All 6 crystals of space group I222 in the table were calculated in VASP with PBE+D3(BJ), and the lattice parameter b, mean nearest-neighbour distance and lattice parameter c given are the resulting values.

| crystal | b (Å) | mean nearest-neighbour distance (Å) | c (Å) |
|---|---|---|---|
| BPO4 | 4.532 | 1.52 | 7.323 |
| BPTe4 | 6.439 | 2.32 | 8.474 |
| BPS4 | 5.484 | 1.95 | 8.842 |
| AlPS4 | 5.641 | 2.10 | 9.115 |
| AlPSe4 | 5.949 | 2.27 | 9.227 |
| AlPTe4 | 6.348 | 2.54 | 9.449 |

AlPTe4 has the largest lattice parameter c in the table, at 9.449 Å, while BPO4 has the smallest lattice parameter c, at 7.323 Å. There is a general tendency here: where the mean nearest-neighbour distance is larger, the lattice parameter c is usually larger as well. One exception is BPTe4 against AlPS4: BPTe4 has the larger mean nearest-neighbour distance (2.32 Å against 2.10 Å), yet its lattice parameter c is smaller, at 8.474 Å compared with 9.115 Å. Taking only the 3 crystals that contain boron, the mean lattice parameter c is 8.213 Å. For the others it is 9.264 Å. The lattice parameter c increases step by step along AlPS4 9.115 Å, AlPSe4 9.227 Å, AlPTe4 9.449 Å, in which one element is replaced by the one below it in the same group.